The distance to the site's neighbours and substitution energy in the following table are calculated values. They were obtained with SevenNet-l3i5 in SevenNet 0.13.0 for 8 point defects in crystals that contain chromium.

| crystal | crystal structure | defect | mean distance to neighbours (Å) | substitution energy (eV) |
|---|---|---|---|---|
| CrIr3 | Cu3Au type | W-doped, cell of 32 atoms | 2.7444 | 0.45 |
| CrMo3N4 | P-3m1 | Al-doped, cell of 32 atoms | 2.0762 | −0.88 |
| CrNiAs | P-62m | Zn-doped, cell of 27 atoms | 2.4585 | 1.12 |
| CrSi2 | I4/mmm | Ta-doped, cell of 27 atoms | 2.5815 | 1.02 |
| Cr2CuSe4 | spinel | In-doped, cell of 28 atoms | 2.5999 | −0.47 |
| Cr2WMoN4 | P3m1 | Ti-doped, cell of 32 atoms | 2.2069 | −2.82 |
| CrMoC2 | P6_3/mmc | Hf-doped, cell of 32 atoms | 2.2468 | −0.51 |
| TiCrC2 | R-3m | N-doped, cell of 28 atoms | 2.0967 | −1.55 |

- In most cases, the crystals whose substitution energy is higher are also those whose distance to the site's neighbours is larger.
- Not every pair fits. Take Al-doped CrMo3N4 (substitution energy −0.88 eV, distance to the site's neighbours 2.0762 Å) and Ti-doped Cr2WMoN4 (substitution energy −2.82 eV, distance to the site's neighbours 2.2069 Å): Al-doped CrMo3N4 has the higher substitution energy, yet its distance to the site's neighbours is smaller.
- Of all crystals in the table, W-doped CrIr3 has the largest distance to the site's neighbours (2.7444 Å), and Al-doped CrMo3N4 has the smallest distance to the site's neighbours (2.0762 Å).